## Table of formation energy and minimum optical phonon frequency for crystals that contain bismuth

The table lists the calculated formation energy and minimum optical phonon frequency of 15 crystals that contain bismuth. All values were obtained with PBEsol in VASP.

\begin{tabular}{lrrr}
\hline
crystal & structure & formation energy (eV/atom) & min. optical phonon at Γ (cm⁻¹) \\
\hline
NaHfTiBiO6 & F-43m & -2.53 & -269 \\
Na6BiN & P-6m2 & 0.06 & -135 \\
ScBiH6 & Fm-3m & 0.23 & -95 \\
Sr2ScBiO6 & R-3 & -2.54 & -47 \\
Cs2LiBiBr6 & P4/mmm & -1.43 & -33 \\
K2ZnCdBi2 & P-6m2 & -0.25 & -27 \\
TaGaCd2Bi4 & Pmm2 & 0.47 & 11 \\
Al2InBi3 & I-4m2 & 0.10 & 28 \\
Ca3Ag3Bi2P & P-6 & -0.64 & 51 \\
RbBiF4 & R-3m & -2.59 & 54 \\
CuBiPI & R3m & -0.10 & 54 \\
Li3LaBi2 & P-3m1 & -0.77 & 64 \\
TiZnBi2O6 & R3 & -1.90 & 90 \\
GaCu2Bi & P-6m2 & 0.07 & 102 \\
CoCuSnBi & P3m1 & 0.03 & 115 \\
\hline
\end{tabular}

In the table, the minimum optical phonon frequency of CoCuSnBi (115 cm⁻¹) is the highest, and that of NaHfTiBiO6 (-269 cm⁻¹) the lowest. The table shows no clear relation between the formation energy and the minimum optical phonon frequency. The mean minimum optical phonon frequency is 90 cm⁻¹ among the 3 crystals that contain copper and -26 cm⁻¹ among the others. For NaHfTiBiO6 and Sr2ScBiO6, the formation energy nearly coincides (-2.53 eV/atom, -2.54 eV/atom), while the minimum optical phonon frequency separates them (-269 cm⁻¹, -47 cm⁻¹). Phonon frequencies below zero in this table are imaginary frequencies written with a negative sign. They indicate that this form of the structure is not stable. The calculations say nothing about whether every crystal here can be made. Some have so far existed only on paper.